Calculations with PBEsol in the unnamed code supplied the lattice parameter a and density of states near the Fermi level for the 10 crystals of space group P6/mmm that contain silicon listed here.

| crystal | a (Å) | DOS within 0.2 eV of the Fermi level (states/eV per atom) |
|---|---|---|
| LaRu3Si2 | 5.61 | 0.93 |
| BaSi2 | 4.09 | 0.58 |
| Si2Sn | 4.17 | 0.55 |
| CoSi | 4.78 | 0.37 |
| YSi2 | 4.07 | 0.60 |
| HfSi2 | 4.03 | 0.54 |
| WSi2 | 4.30 | 0.42 |
| ThRu3Si2 | 5.57 | 0.64 |
| ThSi2 | 4.09 | 0.52 |
| SrSi2 | 4.10 | 0.57 |

No consistent connection between density of states near the Fermi level and lattice parameter a can be read from these values.